Computed density and volume per atom of selected crystals that contain silver

The 8 crystals that contain silver in the following table were each treated with r2SCAN in the unnamed plane-wave code, and the table shows the calculated density and volume per atom.

```
crystal     structure  density (g/cm³)  volume per atom (Å³)
Ag2CS3         Cmc2_1             4.59                19.552
Y6MgAg          P-6m2             4.76                29.010
Mn2AlAgO4       I-42m             4.97                12.892
In2CuAgSe4        I-4             5.67                26.257
Ag2SnTe3       Cmc2_1             5.90                33.669
Y3Mg3Ag2Hg       Amm2             5.90                23.637
LiIn2Ag        P4/mmm             7.16                19.960
In2AgAu5O4         Pm            10.02                19.151
```

The highest density here is that of In2AgAu5O4, 10.02 g/cm³, and the lowest is found for Ag2CS3, 4.59 g/cm³. No clear trend links the density to the volume per atom in these results. We can write the density as the mean atomic mass divided by the volume per atom, multiplied by 1.6605 when the mass is in u, the volume in Å³ and the density is wanted in g/cm³. Of the crystals in the table, 3 contain indium. Their mean density is 7.62 g/cm³, whereas that of the rest is 5.22 g/cm³.